The following table gives the calculated shear modulus, volume per atom, Poisson's ratio and band gap of 6 crystals that contain antimony. The calculations were carried out with LDA in GPAW. The band gaps obtained with LDA usually fall below the measured values.

| crystal | shear modulus (GPa) | volume per atom (Å³) | Poisson's ratio | band gap (eV) |
|---|---|---|---|---|
| ScPdSb (half-Heusler) | 53.98 | 20.137 | 0.3050 | 0.32 |
| AlGaSbP (Pmm2) | 38.85 | 23.772 | 0.2684 | 0.28 |
| Ga3InSb4 (P-4m2) | 27.97 | 29.044 | 0.2752 | 0.00 |
| In3Sb2P (Imm2) | 25.63 | 30.122 | 0.2936 | 0.00 |
| GaInSb2 (P-4m2) | 25.20 | 30.317 | 0.2895 | 0.00 |
| SbAsO4 (I4_1/a) | 17.28 | 11.742 | 0.4462 | 2.06 |

Averaged over the 3 crystals that contain indium, the band gap amounts to 0.00 eV. For the rest of the table the corresponding mean is 0.89 eV. The band gap and the volume per atom are broadly related in the opposite sense, a larger band gap usually going with a smaller volume per atom.